## Point defects in crystals that contain zinc: maximum shift of a host atom, defect formation energy and maximum gap near the Fermi level

For 9 point defects in crystals that contain zinc, the maximum shift of a host atom, defect formation energy and maximum gap near the Fermi level were calculated with WC, using SIESTA. The results are gathered in the table below.

```
crystal     crystal structure                                                                              defect  max. shift of a host atom (Å)  defect formation energy (eV)  max. gap near the Fermi level (eV)
InGaZnO4                  R3m                                                        Ga vacancy, cell of 27 atoms                            0.4                         8.582                               1.225
ZnGeCl6                     –                                                 Zn vacancy, sheet, cell of 31 atoms                            0.0                         5.304                               2.196
MgZn2O3                  C2/m                                           O vacancy (site 2 of 4), cell of 23 atoms                            0.2                         5.151                               1.193
Zn2SeS                     Cm                                          Zn vacancy (site 1 of 6), cell of 35 atoms                            0.2                         3.180                               1.701
Mg2ZnCdTe4                 Cm                          Te vacancy (next to 1 Cd, 2 Mg and 1 Zn), cell of 31 atoms                            1.3                         3.051                               1.456
Mg3Zn2CdO6               P3m1                                   Zn-on-Mg antisite (site 2 of 3), cell of 36 atoms                            0.0                         2.345                               0.870
Zn5TeC2                 P-62m  Zn vacancy (site 2 of 2), −2% biaxial strain in the (0001) plane, cell of 23 atoms                            0.4                         2.176                               0.335
Zn2SiO4                 I-42d                                                   Li interstitial, cell of 29 atoms                            0.3                         0.614                               2.697
MgZnO2                 P4/mmm       Mg-on-Zn antisite, −0.75% biaxial strain in the (001) plane, cell of 32 atoms                            0.0                        -2.670                               1.978
```

For these crystals the maximum gap near the Fermi level does not follow the maximum shift of a host atom in any clear way. The maximum gap near the Fermi level ranges from 0.335 eV for the Zn vacancy in Zn5TeC2 to 2.697 eV for the Li interstitial in Zn2SiO4.

The defect energies are for neutral defects, with atoms taken from or returned to the pure elements.